Crystals of space group I-4m2 compared by Poisson's ratio and elastic constant C44

For 11 crystals of space group I-4m2, the Poisson's ratio and elastic constant C44 were calculated in UPET 0.3.1 at the PET-OMat-S level and are listed below.

```
crystal	Poisson's ratio	C44 (GPa)
Zn5Se2S3	0.2915	42
Ti2Mo2CN	0.3150	62
Ga2InAs3	0.2623	40
Ge4Sn	0.2279	43
YCoAgB2	0.2870	85
MgZn2Hg2Te5	0.3109	22
HfNiRuSi2	0.3097	79
Zn4CdO5	0.3656	49
AlB2Sb2P	0.2965	46
CdHg4S5	0.3424	26
Ge5Sn2Pb3	0.2709	29
```

Elastic constant C44 and Poisson's ratio do not appear to be related in any clear way here. The highest elastic constant C44 in the table belongs to YCoAgB2 (85 GPa), the lowest to MgZn2Hg2Te5 (22 GPa).